## Surface energy and density of states near the Fermi level across films with (110) faces

I ran LDA calculations in SIESTA for 11 films with (110) faces, and the table collects the resulting surface energy and density of states near the Fermi level.

| crystal | crystal structure | film | surface energy (J/m²) | DOS within 0.2 eV of the Fermi level (states/eV per atom) |
|---|---|---|---|---|
| NbO(110) | Pm-3m | 6.9 Å | 3.132 | 0.75 |
| TaC(110) | zinc blende | 10.1 Å | 2.733 | 0.42 |
| Cu(110) | fcc | 13.9 Å | 2.484 | 0.27 |
| NbC(110) | zinc blende | 5.1 Å | 2.401 | 0.61 |
| HfTaC2(110) | P4/mmm | 4.5 Å | 2.305 | 0.29 |
| AlNi(110) | CsCl type | 12.1 Å | 2.054 | 0.42 |
| ZnCdPt2(110) | P4/mmm | 6.1 Å | 2.037 | 0.28 |
| MnGa(110) | P4/mmm | 11.3 Å | 1.983 | 0.63 |
| FeSi2(110) | fluorite | 5.7 Å | 1.964 | 0.68 |
| Li2InPd(110) | F-43m | 6.7 Å | 1.160 | 0.49 |
| Sn(110) | fcc | 6.8 Å | 0.410 | 0.41 |

NbO(110) has the highest density of states near the Fermi level, at 0.75 states/eV per atom, while Cu(110) has the lowest, at 0.27 states/eV per atom. The density of states near the Fermi level does not say much about the surface energy here. The two do not follow any clear pattern.